The following 9 crystals that contain titanium were calculated with LDA. The program was GPAW. The table shows their densities of states near the Fermi level. Before these calculations, all structures were relaxed with PBE. The column for mean atomic mass is taken from the formula alone, not from the calculations.

| crystal | structure | DOS within 0.2 eV of the Fermi level (states/eV per atom) | mean atomic mass (u) |
|---|---|---|---|
| TiNbVSi6 | P2 | 0.3 | 40 |
| Sr2TiNbO6 | P4/mmm | 0.2 | 41 |
| TiNbSi4 | Amm2 | 0.4 | 42 |
| Ti3NbSi4 | Pmmm | 0.6 | 44 |
| Ti4AlInN2 | P-6m2 | 0.5 | 45 |
| TiV | Cmmm | 2.1 | 49 |
| Ti3P2Se3 | P-62m | 0.5 | 55 |
| TiTaAl4 | Amm2 | 0.6 | 56 |
| Ti2Sb | I4/mmm | 1.0 | 72 |

The density of states near the Fermi level spans a range from 0.2 states/eV per atom for Sr2TiNbO6 to 2.1 states/eV per atom for TiV. The mean atomic mass and the density of states near the Fermi level tend to rise together. Where the mean atomic mass is higher, the density of states near the Fermi level is mostly higher too.

Ti3P2Se3 is an exception. Its mean atomic mass is higher than that of Ti3NbSi4 (55 u against 44 u). Yet its density of states near the Fermi level, 0.5 states/eV per atom, is lower than that of Ti3NbSi4, 0.6 states/eV per atom. TiTaAl4 and TiV also run against the tendency. With 56 u, the mean atomic mass of TiTaAl4 is higher than the 49 u of TiV. The density of states near the Fermi level of TiTaAl4, at 0.6 states/eV per atom, is lower than that of TiV, at 2.1 states/eV per atom. The mean density of states near the Fermi level is 0.4 states/eV per atom among the 4 crystals that contain niobium. It is 0.9 states/eV per atom among all other entries.